# Table of effective hole mass, effective electron mass, formation energy and band gap for crystals that contain indium

The table lists the effective hole mass, effective electron mass, formation energy and band gap of 9 crystals that contain indium, calculated with LDA in ABINIT.

```
crystal,structure,hole mass (mₑ),electron mass (mₑ),formation energy (eV/atom),band gap (eV)
AlInCu2Te4,I-4,0.14,0.06,-0.25,0.5
GaIn2P3,Cm,0.15,0.07,-0.26,0.7
Al2InP2N,I-4m2,0.20,0.09,-0.57,0.3
InAlN2,P3m1,0.46,0.17,-0.88,1.1
ScAlIn2N4,R-3m,0.58,0.50,-0.91,1.7
YScIn2N4,R-3m,0.61,0.59,-1.10,1.9
ScInN2,I-42d,1.61,0.47,-1.07,2.0
Al3InO6,R3,2.07,0.40,-3.02,3.9
AlIn3O6,R3,2.22,0.23,-2.24,2.0
```

The effective hole mass is largest for AlIn3O6 (2.22 mₑ) and smallest for AlInCu2Te4 (0.14 mₑ). With some exceptions, the crystals with higher formation energies are those with smaller effective hole masses. The tendency does not hold for ScInN2 and YScIn2N4. The formation energy of ScInN2, -1.07 eV/atom, is higher than that of YScIn2N4, -1.10 eV/atom, but its effective hole mass, 1.61 mₑ, is larger than the 0.61 mₑ of YScIn2N4.